Here are 14 single layers that contain nitrogen with their mean nearest-neighbour distance and band gap, calculated with LDA using CP2K.

| crystal | mean nearest-neighbour distance (Å) | band gap (eV) |
|---|---|---|
| Ga3Sb2N | 2.07 | 0.000 |
| InPN2 | 1.79 | 0.000 |
| NiBBiN | 1.86 | 0.000 |
| ZrTiTe2N | 2.46 | 0.000 |
| TiIN | 2.25 | 0.000 |
| Ga3As2N | 2.00 | 0.188 |
| B2SbN | 1.64 | 0.239 |
| GaB3AsN3 | 1.55 | 0.564 |
| B4P3N | 1.63 | 1.453 |
| BiSbN2F2 | 2.08 | 1.669 |
| B2PN | 1.55 | 1.759 |
| Al3BN4 | 1.61 | 3.419 |
| AlN | 1.78 | 3.427 |
| AlB3N4 | 1.49 | 4.454 |

Although B4P3N and Al3BN4 are nearly matched in mean nearest-neighbour distance (1.63 Å and 1.61 Å), their band gap is quite different, 1.453 eV for B4P3N and 3.419 eV for Al3BN4. Crystals with a larger mean nearest-neighbour distance mostly have a smaller band gap, though not in every case. AlN and GaB3AsN3 go the other way. The mean nearest-neighbour distance is 1.78 Å for AlN and 1.55 Å for GaB3AsN3, so larger for AlN, but the band gap of AlN is larger, 3.427 eV against 0.564 eV. On average, the band gap is 3.767 eV for the 3 crystals that contain aluminium and 0.534 eV for the others.